For 11 crystals of space group Cm that contain nitrogen the calculated band gap and density are given below. The calculations used PBEsol and were run in the unnamed plane-wave code. The mean atomic masses were worked out from the formulas alone.

```
crystal   band gap (eV)  mean atomic mass (u)  density (g/cm³)
ScAl7N8            3.92                    22              3.3
ScAl3N4            3.61                    23              3.3
ScAl2N3            3.52                    23              3.4
Al2GaN3            3.26                    28              4.3
Al5Ga3N8           3.19                    29              4.4
Sc3Al5N8           3.14                    24              3.4
Al3Ga5N8           2.63                    34              5.1
YAl3N4             2.41                    28              3.9
Ga3AlN4            2.20                    37              5.4
ScGa7N8            2.12                    40              5.7
Ga3InN4            0.83                    48              6.4
```

In most pairs of crystals, the one with the higher density also has the higher mean atomic mass. Density is the mean atomic mass divided by the volume per atom. With the mass in u and the volume in Å³, multiplying by 1.6605 gives the density in g/cm³. For the 6 entries that contain gallium, the mean density is 5.2 g/cm³. The remaining entries give 3.5 g/cm³.